**Crystals that contain palladium: mean nearest-neighbour distance and minimum optical phonon frequency**

The table below lists the mean nearest-neighbour distance and minimum optical phonon frequency of 14 crystals that contain palladium, calculated with PET-OMAD-S in UPET.

\begin{tabular}{lrrr}
\hline
crystal & structure & mean nearest-neighbour distance (Å) & min. optical phonon at Γ (cm⁻¹) \\
\hline
PdSi & P2\_13 & 2.555 & 85.53 \\
Ti2TaPd3Ge3 & Amm2 & 2.539 & 87.19 \\
PdMoGe & P-62m & 2.487 & 116.44 \\
MgPd3 & Cu3Au type & 2.762 & 141.16 \\
InPd2Bi & Pmn2\_1 & 2.765 & 61.79 \\
PdPtSi & Amm2 & 2.436 & 44.37 \\
Al4AuPd & R-3m & 2.541 & 76.33 \\
Ag2PdBr4 & P4/mmm & 2.593 & -76.18 \\
TiAgPd2 & Heusler & 2.709 & 131.92 \\
InCuPd2 & P-6m2 & 2.619 & 81.52 \\
AgAuPd6Sn4 & C2/m & 2.709 & 29.42 \\
Ag3AuPd3Sb & Pmmm & 2.782 & 66.30 \\
Pd3Sn & Cu3Au type & 2.809 & 114.04 \\
PdMoGe & P4/nmm & 2.542 & 73.92 \\
\hline
\end{tabular}

- The highest minimum optical phonon frequency in the table was found for MgPd3, at 141.16 cm⁻¹. The lowest minimum optical phonon frequency was that of Ag2PdBr4, at -76.18 cm⁻¹.
- Across the table, the minimum optical phonon frequency gave no clear indication of the mean nearest-neighbour distance.
- Averaged over the 4 crystals that contain silver, the minimum optical phonon frequency was 37.86 cm⁻¹. For the remaining crystals the mean was 88.23 cm⁻¹.

We recorded imaginary phonon frequencies as negative numbers in the table. Any such value indicated that the structure was not stable as it stood.